For 14 films that contain gallium, the ionisation energy, band gap and mean nearest-neighbour distance below were calculated with r2SCAN in the unnamed plane-wave code.

```
crystal              crystal structure                     film  ionisation energy (eV)  band gap (eV)  mean nearest-neighbour distance (Å)
Sr2TaGaO6(100)                    I4/m                   11.1 Å                    6.10           3.77                                 2.03
Al3GaP2N2(11-20)                  P3m1                    3.5 Å                    6.04           3.05                                 1.97
SrAlGaSe4(100)                  P4/nbm                    3.8 Å                    6.00           2.89                                 2.52
Ga2Ag2TeS3(110)                      –   8 Å, Te at the surface                    5.80           2.12                                 2.38
AgGaS2(110)                          –    8 Å, S at the surface                    6.18           2.07                                 2.30
Ga2O3(001)                        C2/m                   11.3 Å                    7.07           1.78                                 1.84
GaInS3(11-20)                      R3c                    6.4 Å                    6.50           1.61                                 2.32
GaInO3(001)                       C2/m                   17.7 Å                    6.72           1.13                                 1.89
Li5Ga5Te8Se2(11-20)                  –  11 Å, Se at the surface                    5.42           1.10                                 2.51
Ga3As2P(100)                     I-4m2                   10.0 Å                    5.25           1.08                                 2.39
YGaIn2N4(010)                       Cm                    8.9 Å                    4.50           0.92                                 2.03
GaInSb2(11-20)                     R3m                    9.1 Å                    4.79           0.89                                 2.69
GaCuO2(100)                     Pna2_1                   10.7 Å                    5.09           0.51                                 1.85
Y2GaInN4(11-20)                   R-3m                    5.0 Å                    3.46           0.26                                 2.12
```

Where the ionisation energy is higher, the band gap is mostly larger as well. One exception: GaInO3(001) has a higher ionisation energy than SrAlGaSe4(100) (6.72 eV against 6.00 eV), while its band gap is smaller (1.13 eV against 2.89 eV). The largest band gap belongs to Sr2TaGaO6(100), the smallest to Y2GaInN4(11-20). The band gap of Sr2TaGaO6(100) is 3.77 eV, that of AgGaS2(110) 2.07 eV, although their ionisation energy is nearly the same (6.10 eV against 6.18 eV).